**Computed minimum direct gaps of crystals that contain silicon**

The minimum direct gaps given here for 11 crystals that contain silicon came from vdW-DF2 calculations run in SIESTA. Relaxed structures were taken from prior PBE calculations. The column of mean atomic mass was derived from the chemical formula alone and was not calculated.

```
crystal,structure,minimum direct gap (eV),mean atomic mass (u)
SiGeC14,Imm2,2.04,17
SiO2,P3_121,5.83,20
MgSiN2,Pna2_1,4.74,20
Si5GeN8,Pm,4.16,23
SiGeO4,C222_1,3.88,27
LuYSi2O7,C2,4.69,39
FeSi,P2_13,0.20,42
VCoSi,half-Heusler,1.03,46
SiGe,Pmma,0.77,50
SiGe2,I-4m2,0.43,58
OsSi,P2_13,0.55,109
```

Where the minimum direct gap was larger, the mean atomic mass was mostly lower. Not every pair followed it. LuYSi2O7 had a larger minimum direct gap than SiGeC14 (4.69 eV against 2.04 eV), but a mean atomic mass of 39 u, which was higher than the 17 u of SiGeC14. Another exception was found for SiGe, which had a larger minimum direct gap than FeSi (0.77 eV and 0.20 eV) but a mean atomic mass that was higher (50 u and 42 u).